## Density of states near the Fermi level, maximum shift of a host atom and outward shift of the neighbours of point defects in crystals that contain sulfur

For 11 point defects in crystals that contain sulfur, the density of states near the Fermi level, maximum shift of a host atom and outward shift of the neighbours were calculated with rev-vdW-DF2, using CP2K 2026.2, and are listed in the table.

| crystal | crystal structure | defect | DOS within 0.4 eV of the Fermi level (states/eV per atom) | max. shift of a host atom (Å) | mean outward shift of neighbours (Å) |
|---|---|---|---|---|---|
| ReMo3S8 | Pmm2 | S-on-Mo antisite (site 3 of 3), cell of 24 atoms | 0.405 | 0.059 | 0.04 |
| NbWMo2S8 | Pmm2 | W-on-Mo antisite (site 2 of 2), cell of 24 atoms | 0.236 | 0.010 | −0.01 |
| TaMoSe2S2 | P-6m2 | S vacancy, cell of 23 atoms | 0.255 | 0.415 | 0.17 |
| TaMoS4 | P-6m2 | Mo-on-S antisite (next to 3 Mo), cell of 24 atoms | 0.422 | 0.277 | −0.16 |
| HfWSe2S2 | P3m1 | Se vacancy (next to 3 W), cell of 23 atoms | 0.275 | 0.120 | −0.03 |
| TaWSe2S2 | P-6m2 | S-on-W antisite, cell of 24 atoms | 0.470 | 0.098 | 0.08 |
| TaWS4 | P-6m2 | W vacancy, cell of 23 atoms | 0.638 | 0.087 | 0.04 |
| Ta2ReWS8 | Pmm2 | S vacancy (next to 2 Ta and 1 W), cell of 23 atoms | 0.188 | 0.108 | −0.08 |
| HfNbS4 | P-3m1 | Hf vacancy, cell of 23 atoms | 0.658 | 0.021 | 0.00 |
| ZrSeS | P6_3mc | Se-on-Zr antisite, cell of 24 atoms | 0.236 | 0.192 | 0.10 |
| Sn2TeSe2S | Pm | Sn vacancy (next to 1 S, 3 Se and 2 Te), cell of 23 atoms | 0.338 | 1.149 | −0.16 |

The largest maximum shift of a host atom in the table belongs to the Sn vacancy in Sn2TeSe2S, at 1.149 Å, and the smallest to the W-on-Mo antisite in NbWMo2S8, at 0.010 Å. In this table, the maximum shift of a host atom and the density of states near the Fermi level show no clear relation to each other.